Calculations with PBE, run in VASP, supplied the volume per atom and maximum atomic spin moment of the 13 crystals of three elements collected in the table below.

| crystal | volume per atom (Å³) | max. spin moment of an atom (μB) |
|---|---|---|
| Mn5SiC2 (I4/mcm) | 9.4 | 1.00 |
| TaNb2Ni9 (P6_3mc) | 12.4 | 0.00 |
| V3CrP3 (C2/m) | 12.9 | 0.00 |
| Ca3Co13B2 (P6/mmm) | 13.0 | 1.74 |
| V4CuAs (P4/mcc) | 13.8 | 0.15 |
| Hf4Co7Ge6 (Im-3m) | 14.2 | 0.00 |
| V9Tc4P (P6_3/mmc) | 14.3 | 0.00 |
| Li4Fe3Ge (R32) | 14.3 | 2.46 |
| Sc2Co3Pd3 (P6_3/mmc) | 14.7 | 1.50 |
| CoNi3W8 (Pm-3m) | 15.9 | 1.09 |
| Mn2TeO (P-6m2) | 16.5 | 3.92 |
| V3Hg8Pd (P4/mmm) | 20.3 | 2.69 |
| K4FeBi2 (C222_1) | 41.7 | 3.09 |

With a volume per atom of 14.2 Å³ for Hf4Co7Ge6 and 14.3 Å³ for Li4Fe3Ge, the two crystals are nearly matched, but their maximum atomic spin moment is not, at 0.00 μB and 2.46 μB. Broadly speaking, a larger volume per atom goes hand in hand with a larger maximum atomic spin moment in this table. The comparison between Hf4Co7Ge6 and Mn5SiC2 breaks the pattern. The volume per atom is 14.2 Å³ for Hf4Co7Ge6 and 9.4 Å³ for Mn5SiC2, but the maximum atomic spin moment of Hf4Co7Ge6, 0.00 μB, is smaller than the 1.00 μB found for Mn5SiC2. With PBE, volumes are usually a bit larger than in measurements, so the resulting densities are slightly low.